The following table holds calculated values. It gives the volume per atom and density for 14 crystals that contain arsenic. The calculations used PBEsol in Quantum ESPRESSO. Mean atomic mass comes directly from the formula. The calculations do not produce it.

| crystal | volume per atom (Å³) | density (g/cm³) | mean atomic mass (u) |
|---|---|---|---|
| Hf5As4C (R-3m) | 17.73 | 11.280 | 120 |
| CaHg2As2 (I4/mmm) | 24.80 | 7.917 | 118 |
| MnPtAs (P4_2/mmc) | 17.66 | 10.187 | 108 |
| In5SbAs4 (I-4m2) | 29.42 | 5.620 | 100 |
| Ga3In3Sb2As4 (P3m1) | 27.42 | 5.535 | 91 |
| TiWAsP (Imm2) | 15.18 | 9.233 | 84 |
| Ga2In4Sb2AsP3 (Cm) | 26.71 | 5.234 | 84 |
| FePdAs2Se2 (P2_1) | 16.69 | 7.796 | 78 |
| NaAsTeSe (R3m) | 25.24 | 5.008 | 76 |
| CaAgAs (P6_3/mmc) | 21.69 | 5.688 | 74 |
| GaAlAs2 (P3m1) | 22.80 | 4.489 | 62 |
| CaLiGaAs2 (P3m1) | 20.80 | 4.256 | 53 |
| Al2GaSbAs2N2 (P3m1) | 18.57 | 4.731 | 53 |
| GaB2As3 (P3m1) | 16.43 | 5.326 | 53 |

In most cases, the crystal with the higher mean atomic mass also has the higher density. Ga2In4Sb2AsP3 and CaAgAs go against this tendency. The mean atomic mass of Ga2In4Sb2AsP3 is higher, at 84 u against 74 u. Yet its density is lower, at 5.234 g/cm³ against 5.688 g/cm³. The atoms of Ga2In4Sb2AsP3 are heavier than those of CaAgAs. Even so, Ga2In4Sb2AsP3 has the lower density. Its atoms take up more room: 26.71 Å³ per atom compared with 21.69 Å³. Density is mean atomic mass divided by volume per atom. The larger volume therefore accounts for the result.